The values in this table were calculated, not taken from elsewhere: densities for 9 crystals of space group P-3m1 that contain sulfur, from PBE+D3(BJ) runs in VASP. The mean atomic mass was not a result of the calculations but followed from the formula.

| crystal | density (g/cm³) | mean atomic mass (u) |
|---|---|---|
| GaTlSeS | 6.22 | 96.28 |
| NbTeS | 6.41 | 84.19 |
| TiPb2S6 | 5.50 | 72.74 |
| VSn3Se4S4 | 5.24 | 70.93 |
| MoSeS | 6.20 | 68.99 |
| SiSn3S8 | 4.16 | 53.39 |
| NbMoS4 | 4.89 | 52.85 |
| Ge5Se2S8 | 4.33 | 51.84 |
| ZrTi2S6 | 3.63 | 42.15 |

The density ranged from 3.63 g/cm³ for ZrTi2S6 up to 6.41 g/cm³ for NbTeS. There was a general tendency for a higher mean atomic mass to go with a higher density. One exception was GaTlSeS: its mean atomic mass was higher than that of NbTeS (96.28 u against 84.19 u), yet its density was lower (6.22 g/cm³ against 6.41 g/cm³). Even with heavier atoms, GaTlSeS ended up less dense than NbTeS, because its volume per atom of 25.71 Å³ was larger than the 21.80 Å³ of NbTeS. Density follows directly from mean atomic mass divided by volume per atom.